A table of work function and mean nearest-neighbour distance for films with (100) faces

Using PBEsol in the unnamed plane-wave code, we calculated the work function and mean nearest-neighbour distance of 7 films with (100) faces, and the results are listed below.

| crystal | crystal structure | film | work function (eV) | mean nearest-neighbour distance (Å) |
|---|---|---|---|---|
| PdPtSn8(100) | C222 | 12.9 Å | 4.3 | 2.7006 |
| TiSi(100) | Cmmm | 10.8 Å | 3.9 | 2.6092 |
| NiPdGe(100) | Pmn2_1 | 7.8 Å | 4.9 | 2.4057 |
| CoNi2Si6(100) | Immm | 7.6 Å | 5.0 | 2.3027 |
| CoCu3Ru(100) | – | 7 Å, Ru at the surface | 5.0 | 2.4131 |
| Rh2Ru5(100) | C2/m | 13.2 Å | 4.8 | 2.5881 |
| SrNiAgAs2(100) | I-4m2 | 8.5 Å | 3.9 | 2.5538 |

The largest mean nearest-neighbour distance in the table belongs to PdPtSn8(100) (2.7006 Å). The smallest mean nearest-neighbour distance belongs to CoNi2Si6(100) (2.3027 Å). In most cases, the crystals with a larger mean nearest-neighbour distance show a smaller work function. Exceptions exist. For PdPtSn8(100), the mean nearest-neighbour distance is 2.7006 Å and the work function 4.3 eV, for SrNiAgAs2(100) they are 2.5538 Å and 3.9 eV, so the mean nearest-neighbour distance of PdPtSn8(100) is larger while its work function is larger.